Each row gives one of 7 crystals that contain gallium. The columns hold the mean nearest-neighbour distance and estimated Vickers hardness, as calculated with PET-OMat-S in UPET.

| crystal | structure | mean nearest-neighbour distance (Å) | estimated Vickers hardness (GPa) |
|---|---|---|---|
| AlGa3In4As8 | I-4m2 | 2.551 | 4.48 |
| Ga4InAs5 | R3m | 2.505 | 5.03 |
| Ga3In4AsP6 | R3m | 2.480 | 5.24 |
| Al3Ga3Sb2As4 | Cm | 2.516 | 5.30 |
| Al2Ga4As3P3 | Pm | 2.408 | 6.52 |
| Al5Ga2InAs2N6 | Imm2 | 2.014 | 9.00 |
| Al2Ga3InN6 | R3 | 1.944 | 15.41 |

The estimated Vickers hardness is highest for Al2Ga3InN6, with 15.41 GPa. It is lowest for AlGa3In4As8, with 4.48 GPa. In this table, the estimated Vickers hardness tends to be lower where the mean nearest-neighbour distance is larger. Al3Ga3Sb2As4 has a larger mean nearest-neighbour distance than Ga4InAs5, at 2.516 Å against 2.505 Å. Yet its estimated Vickers hardness is higher, at 5.30 GPa against 5.03 GPa.